# Lattice parameter a, density and formation energy of crystals of the ReO3 type: Calculated Values

The lattice parameter a, density and formation energy of 7 crystals of the ReO3 type were computed in MACE 0.3.16 at the MACE-MPA-0 level and are listed here. The mean atomic mass column is derived from each formula rather than computed.

| crystal | mean atomic mass (u) | a (Å) | density (g/cm³) | formation energy (eV/atom) |
|---|---|---|---|---|
| Cu3N | 51 | 3.82 | 6.12 | 0.2635 |
| Ag3P | 89 | 4.81 | 5.29 | 0.2434 |
| Cu3P | 55 | 4.37 | 4.42 | 0.2227 |
| Na3N | 21 | 4.76 | 1.28 | 0.1944 |
| Na3P | 25 | 5.47 | 1.01 | -0.2430 |
| AlCl3 | 33 | 4.70 | 2.14 | -1.3692 |
| ReO3 | 59 | 3.79 | 7.14 | -1.8107 |

Where the lattice parameter a is larger, the density is usually lower. Ag3P and AlCl3 run against this tendency: Ag3P has the larger lattice parameter a (4.81 Å against 4.70 Å), yet its density is higher, 5.29 g/cm³ against 2.14 g/cm³.